The table lists the Fermi velocity and density of states near the Fermi level of 17 crystals of space group P4/mmm, as calculated with AM05 in Elk 10.4.9. The geometries used here were obtained from an earlier relaxation with r2SCAN.

\begin{tabular}{lrr}
\hline
crystal & mean Fermi velocity (×10⁵ m/s) & DOS within 0.2 eV of the Fermi level (states/eV per atom) \\
\hline
In2Cu & 11.489 & 0.350 \\
SrAgO2 & 8.067 & 0.160 \\
Nb2CN & 7.817 & 0.442 \\
In2Ni & 7.182 & 0.516 \\
In2Rh & 6.994 & 0.496 \\
CdSnTeSe & 6.727 & 0.225 \\
SrCuO2 & 6.600 & 0.183 \\
NbPtMo2 & 4.951 & 1.020 \\
NiRuSi2 & 4.745 & 0.341 \\
In2Co & 4.698 & 0.688 \\
NbPtRu2 & 4.455 & 0.816 \\
CoRuSi2 & 3.865 & 0.453 \\
NbPtRh2 & 3.713 & 0.670 \\
TiAl & 3.620 & 0.930 \\
IrRuSi2 & 3.550 & 0.643 \\
NbCu2Pt & 3.047 & 1.222 \\
SrLiO2 & 2.373 & 0.854 \\
\hline
\end{tabular}

Crystals with a higher Fermi velocity mostly have a lower density of states near the Fermi level. An exception is seen for NbPtMo2 and IrRuSi2: NbPtMo2 has the higher Fermi velocity of the two (4.951 ×10⁵ m/s against 3.550 ×10⁵ m/s), yet its density of states near the Fermi level is higher (1.020 states/eV per atom against 0.643 states/eV per atom). Of the listed crystals, NbCu2Pt has the highest density of states near the Fermi level, at 1.222 states/eV per atom, and SrAgO2 the lowest, at 0.160 states/eV per atom. The mean density of states near the Fermi level is 0.932 states/eV per atom for the 4 crystals that contain platinum and 0.483 states/eV per atom for all others.